# Change in volume per atom and distance to the site's neighbours of cadmium-doped crystals

Below are 8 cadmium-doped crystals. For each, change in volume per atom and distance to the site's neighbours were calculated with PBE+D3(BJ), using CP2K.

\begin{tabular}{lrrrr}
\hline
crystal & crystal structure & defect & change in volume (\%) & mean distance to neighbours (Å) \\
\hline
In4As3P & P-4m2 & Cd-doped, cell of 32 atoms & -0.33 & 2.6059 \\
In2BiSbTe6 & Cm & Cd-doped, cell of 30 atoms & -0.88 & 3.0192 \\
AlP & zinc blende & Cd-doped, cell of 32 atoms & 1.31 & 2.5192 \\
Hg2TeS & P3m1 & Cd-doped, cell of 36 atoms & -0.13 & 2.7256 \\
BaHg & CsCl type & Cd-doped, cell of 32 atoms & 0.23 & 3.6385 \\
K3BiO3 & P2\_13 & Cd-doped, cell of 28 atoms & -1.49 & 2.1117 \\
NaBi & P4/mmm & Cd-doped, cell of 32 atoms & -0.60 & 3.3800 \\
AlCuTe2 & I-42d & Cd-doped, cell of 32 atoms & 1.06 & 2.7878 \\
\hline
\end{tabular}

Here the change in volume per atom says little about the distance to the site's neighbours. No clear trend is seen. Cd-doped BaHg has the largest distance to the site's neighbours in the table, 3.6385 Å. The smallest distance to the site's neighbours belongs to Cd-doped K3BiO3, with 2.1117 Å.